Computed electron affinity, surface energy, minimum direct gap and ionisation energy of films that contain boron

We report the electron affinity, surface energy, minimum direct gap and ionisation energy of 11 films that contain boron. Each value was calculated with r2SCAN, as implemented in VASP.

```
crystal,crystal structure,film,electron affinity (eV),surface energy (J/m²),minimum direct gap (eV),ionisation energy (eV)
Ga4BSb2As3(11-20),R3m,6.0 Å,4.84,0.69,0.3,5.08
GaB2N3(100),Imm2,4.1 Å,4.41,2.03,1.5,5.83
Al2B3As5(100),C2,4.1 Å,4.26,1.21,0.7,4.73
AlBSb2(11-20),R3m,4.0 Å,4.04,0.46,1.3,5.37
InBSb2(11-20),P3m1,6.1 Å,3.87,0.10,0.4,4.04
Ga2BAs3(11-20),P3m1,3.9 Å,3.74,0.44,2.0,5.68
Al2BAsP2(100),I-4m2,3.6 Å,3.42,0.65,1.9,5.35
AlB2N3(010),Cc,4.0 Å,2.97,2.68,3.0,6.02
TlBS3(010),P2_1/c,11.8 Å,2.66,0.09,2.4,4.92
Al2GaB3N6(10-10),P31m,8.6 Å,2.20,1.01,3.1,5.32
NaBF4(100),Cmcm,10.2 Å,0.99,0.16,9.0,9.95
```

A larger electron affinity is, in most cases, accompanied by a smaller minimum direct gap. The trend does not hold for GaB2N3(100) and InBSb2(11-20). Although the electron affinity of GaB2N3(100) is larger (4.41 eV compared with 3.87 eV), its minimum direct gap is larger, at 1.5 eV against 0.4 eV. Values of the electron affinity lie between 0.99 eV, for NaBF4(100), and 4.84 eV, for Ga4BSb2As3(11-20). Averaged over the 3 crystals that contain antimony, the electron affinity is 4.25 eV, against 3.08 eV for the other crystals.